Crystals of space group P-4m2: mean nearest-neighbour distance, maximum zone-centre phonon frequency without LO shift, elastic constant C13 and elastic constant C12

Calculations with EAM, run in LAMMPS 22 Jul 2025, provide the mean nearest-neighbour distance, maximum zone-centre phonon frequency without LO shift, elastic constant C13 and elastic constant C12 of the 18 crystals of space group P-4m2 listed below.

| crystal | mean nearest-neighbour distance (Å) | max. phonon at Γ, no LO shift (cm⁻¹) | C13 (GPa) | C12 (GPa) |
|---|---|---|---|---|
| Mg3Au8Pd | 2.80 | 220.7 | 105.2 | 91 |
| FeCo3Cu3W | 2.53 | 293.6 | 129.0 | 188 |
| Fe2Co3Cu3 | 2.53 | 293.0 | 115.7 | 113 |
| Fe2Ni3Pt3 | 2.55 | 261.4 | 177.4 | 178 |
| Cu7Ag2Pt3 | 2.58 | 247.4 | 123.1 | 123 |
| Co3Ni3Cu2 | 2.51 | 309.9 | 141.4 | 142 |
| Fe2Ni3Au3 | 2.62 | 223.8 | 123.8 | 126 |
| Fe2Co3Ni3 | 2.51 | 310.4 | 143.1 | 144 |
| Co3Pd3PtW | 2.67 | 243.3 | 208.0 | 220 |
| Fe2Co3Pt3 | 2.57 | 259.1 | 184.9 | 185 |
| Fe3Co2Pt7 | 2.63 | 227.1 | 213.9 | 216 |
| Fe2Co3Pd3 | 2.59 | 259.1 | 157.9 | 163 |
| AlFeCo3Pd3 | 2.65 | 300.7 | 139.2 | 144 |
| FeCo3Ni3Pd | 2.51 | 298.9 | 143.3 | 138 |
| Fe3Pd3Pt2 | 2.63 | 233.5 | 193.1 | 197 |
| Fe2Co3Au3 | 2.62 | 228.4 | 147.7 | 151 |
| TaW7 | 2.63 | 273.6 | 143.1 | 139 |
| FeCo2Ni4Pd | 2.51 | 299.9 | 142.6 | 136 |

A higher elastic constant C13 is usually accompanied by a higher elastic constant C12 in this table. Not every pair follows the trend. FeCo3Ni3Pd, whose elastic constant C13 is higher than that of FeCo3Cu3W (143.3 GPa versus 129.0 GPa), has an elastic constant C12 of 138 GPa, which is lower than the 188 GPa found for FeCo3Cu3W. A mean elastic constant C13 of 183.4 GPa is found for the 6 entries that contain platinum, against 136.0 GPa for the rest of the table. Not every crystal considered here is necessarily one that can be made, because calculations of this kind do not show this, and some exist only on paper.